### Outward shift of the neighbours, defect formation energy, maximum atomic spin moment and maximum shift of a host atom of point defects in crystals that contain vanadium

The table below lists the outward shift of the neighbours, defect formation energy, maximum atomic spin moment and maximum shift of a host atom of 8 point defects in crystals that contain vanadium, all of which I calculated with PBE in Quantum ESPRESSO.

```
crystal   crystal structure                                              defect  mean outward shift of neighbours (Å)  defect formation energy (eV)  max. spin moment of an atom (μB)  max. shift of a host atom (Å)
VPt3             Cu3Au type                         V vacancy, cell of 31 atoms                                 0.010                          -0.3                               1.5                           0.01
V6SiGe                 Pm-3                 Si-on-Ge antisite, cell of 32 atoms                                -0.031                          -0.5                               0.1                           0.03
V2Cr2O7                C2/m                  V-on-Cr antisite, cell of 33 atoms                                 0.003                          -0.7                               2.5                           0.06
NbV2N3                P-6m2                        Nb vacancy, cell of 23 atoms                                 0.059                           3.3                               0.0                           0.10
HfVO4                  Cmmm                  Hf-on-V antisite, cell of 24 atoms                                 0.102                          -3.6                               1.0                           0.11
Hf2TiVO8               P2/m  O vacancy (next to 1 Hf and 2 V), cell of 23 atoms                                 0.255                           4.0                               1.2                           0.32
Li2VZnO4              P-6m2                         V vacancy, cell of 31 atoms                                 0.323                           6.2                               0.0                           0.47
V2Mn2O7                C2/m           O vacancy (4-fold site), cell of 32 atoms                                 0.243                           4.2                               3.8                           0.57
```

I see a general tendency for the outward shift of the neighbours to be larger in crystals whose maximum shift of a host atom is larger. Compare the Si-on-Ge antisite in V6SiGe and the V vacancy in VPt3. Although the maximum shift of a host atom of the Si-on-Ge antisite in V6SiGe (0.03 Å) is larger than that of the V vacancy in VPt3 (0.01 Å), the outward shift of the neighbours of the Si-on-Ge antisite in V6SiGe (-0.031 Å) is smaller than that of the V vacancy in VPt3 (0.010 Å). The largest maximum shift of a host atom in the table belongs to the O vacancy in V2Mn2O7 (0.57 Å), the smallest to the V vacancy in VPt3 (0.01 Å). Taking only the 5 crystals that contain oxygen, I get a mean maximum shift of a host atom of 0.31 Å. For the rest the mean is 0.05 Å.